The following table gathers 10 crystals of three elements. For each of them, the mean nearest-neighbour distance, Young's modulus and bulk modulus were obtained by calculation with PET-OMAD-S in UPET.

```
crystal           mean nearest-neighbour distance (Å)  Young's modulus (GPa)  bulk modulus (GPa)
YScCu2 (P4/mmm)                                  2.88                     95               81.00
Ta4MoC5 (C2/m)                                   2.17                    402              301.11
La3YAl8 (P-4m2)                                  2.95                     94               65.65
Si4GeC (P-1)                                     2.00                    167              109.38
Sc5AlN6 (C2/m)                                   2.18                    381              205.15
Ta2NbC3 (Immm)                                   2.21                    383              297.23
HfW3Si4 (Pmm2)                                   2.52                    160              174.91
WMoO6 (P2_1)                                     1.78                    111               64.11
Mg4TeSe3 (P-43m)                                 2.61                     30               42.25
ZnCd4Se5 (Cm)                                    2.56                     46               53.26
```

- On the whole, the Young's modulus is higher where the bulk modulus is higher. This is a tendency, not a strict law.
- Exceptions exist, and YScCu2 and WMoO6 provide one. Although YScCu2 has the higher bulk modulus of the two, 81.00 GPa against 64.11 GPa, its Young's modulus of 95 GPa is lower than that of WMoO6, 111 GPa.
- Taking the 3 crystals that contain carbon on their own, we find a mean bulk modulus of 235.91 GPa. For the remaining crystals the mean is 98.05 GPa.